The table holds 11 crystals that contain aluminium. It lists their density of states near the Fermi level, maximum zone-centre phonon frequency without LO shift, density and minimum optical phonon frequency. VASP 6.6.1 was used to compute these with PBE.

| crystal | structure | DOS within 0.2 eV of the Fermi level (states/eV per atom) | max. phonon at Γ, no LO shift (cm⁻¹) | density (g/cm³) | min. optical phonon at Γ (cm⁻¹) |
|---|---|---|---|---|---|
| Zr2HfAl | Heusler | 1.403 | 243.16 | 7.716 | 111.9 |
| AlNiAgRu | F-43m | 1.089 | 257.34 | 8.670 | 155.3 |
| TiAlCu2 | P4/mmm | 0.891 | 321.05 | 5.956 | 120.8 |
| AlCuWMo | F-43m | 0.553 | 283.21 | 10.323 | 158.6 |
| MnAl2Ag | P4/mmm | 0.456 | 312.78 | 6.062 | 70.4 |
| AlGa3 | I4/mmm | 0.415 | 189.49 | 5.397 | 77.9 |
| Al3Rh | P4/mmm | 0.394 | 304.87 | 4.979 | 91.7 |
| Al4CuAg | P4/mmm | 0.331 | 317.10 | 4.312 | 88.7 |
| Li2AlTl | Heusler | 0.310 | 309.05 | 5.581 | 124.8 |
| LiAlAg2 | P4/mmm | 0.254 | 353.08 | 6.476 | 82.1 |
| NaAlSi | P4/nmm | 0.137 | 394.36 | 2.065 | 100.2 |

Crystals with a higher density of states near the Fermi level mostly have a higher density as well. This is a tendency, not a strict rule. An exception: AlGa3 has a density of states near the Fermi level of 0.415 states/eV per atom, above the 0.254 states/eV per atom of LiAlAg2. Its density, 5.397 g/cm³, is lower than the 6.476 g/cm³ of LiAlAg2.